### Calculated mean nearest-neighbour distance and formation energy of crystals of space group I-4

Below are 11 crystals of space group I-4. The mean nearest-neighbour distance and formation energy in the table come from PBE calculations run in Quantum ESPRESSO. The mean atomic mass is not a calculated result. It follows directly from the chemical formula.

| crystal | mean atomic mass (u) | mean nearest-neighbour distance (Å) | formation energy (eV/atom) |
|---|---|---|---|
| In2CuAgSe4 | 89.6 | 2.53 | -0.426 |
| Zr2SiGeO8 | 34.3 | 1.80 | -2.761 |
| Al2GaInN4 | 36.8 | 1.95 | -0.745 |
| Zn2SiGeP4 | 44.4 | 2.31 | -0.280 |
| AlIn4P5 | 64.1 | 2.48 | -0.316 |
| SrCaMo2O8 | 37.3 | 1.91 | -2.546 |
| ZnIn2Te4 | 115.1 | 2.74 | -0.376 |
| Pd16SbPI2 | 105.5 | 2.51 | -0.107 |
| In2CuAgS4 | 66.2 | 2.41 | -0.465 |
| Al2CdTe4 | 96.7 | 2.69 | -0.466 |
| SrCaZrTiO6 | 36.3 | 2.10 | -3.197 |

There is a tendency for the mean nearest-neighbour distance to be larger where the mean atomic mass is higher. An exception to this is SrCaMo2O8 compared with SrCaZrTiO6. Its mean atomic mass is higher (37.3 u against 36.3 u), and still its mean nearest-neighbour distance (1.91 Å) is smaller than that of SrCaZrTiO6 (2.10 Å). The extremes of the mean nearest-neighbour distance are ZnIn2Te4 at 2.74 Å and Zr2SiGeO8 at 1.80 Å.